**Computed density and volume per atom of selected crystals of two elements**

For 16 crystals of two elements, the density and volume per atom were calculated in Quantum ESPRESSO with rev-vdW-DF2. The results are tabulated here.

```
crystal            density (g/cm³)  volume per atom (Å³)
ScCl3 (R-3)                    2.5                  25.6
GeH4 (Cmcm)                    2.9                   8.8
SnTe2 (P6_3mc)                 6.6                  31.4
LaCl (R-3m)                    4.5                  32.5
Sb2Se3 (P-3m1)                 5.7                  27.8
NiHg (CsCl type)              14.2                  15.2
GaN (zinc blende)              6.0                  11.6
GaSe (P6_3/mmc)                4.9                  25.0
MoS3 (Pnma)                    3.3                  24.0
CoTe2 (Pnnm)                   7.9                  21.9
Ta3Sb (Pm-3n)                 15.1                  18.3
SiC (WC type)                  3.6                   9.2
BN (P-6m2)                     2.3                   8.9
BP (Fmm2)                      2.1                  16.5
SiS2 (P2_1/c)                  2.2                  22.7
NbS2 (R3m)                     4.5                  19.3
```

In this set, the volume per atom is no guide to the density. Density equals the mean atomic mass divided by the volume per atom. With mass in u and volume in Å³, multiply by 1.6605 to get g/cm³.